For 7 crystals of space group Cmm2, density, band gap and mean nearest-neighbour distance were computed with CP2K at the PBE+D3(BJ) level and are collected below. Mean atomic masses follow directly from the chemical formulae and were not computed.

```
crystal        density (g/cm³)  band gap (eV)  mean atomic mass (u)  mean nearest-neighbour distance (Å)
SiGeSn2O8                 6.10          1.005                 38.84                                 1.89
Zn6Cd2Te2SeS5             4.91          0.898                 69.47                                 2.43
Zn3CdTeSe2S               5.24          0.869                 78.27                                 2.45
Zn3CdTe2S2                5.16          0.710                 78.48                                 2.47
AlIn2BSb2As2              5.31          0.000                 82.60                                 2.39
Zn3CdTe2Se2               5.52          0.758                 90.21                                 2.55
Al2In2Sb3As               4.94          0.228                 90.48                                 2.62
```

A larger band gap mostly goes with a lower mean atomic mass, though not in every case. Compared with Zn3CdTe2S2, Zn3CdTe2Se2 has a larger band gap (0.758 eV versus 0.710 eV) and yet a higher mean atomic mass (90.21 u versus 78.48 u). Crystals that contain cadmium (4 in total) have a mean band gap of 0.809 eV, against 0.411 eV for the others. Among all entries, SiGeSn2O8 has the largest band gap at 1.005 eV, while AlIn2BSb2As2 has the smallest at 0.000 eV.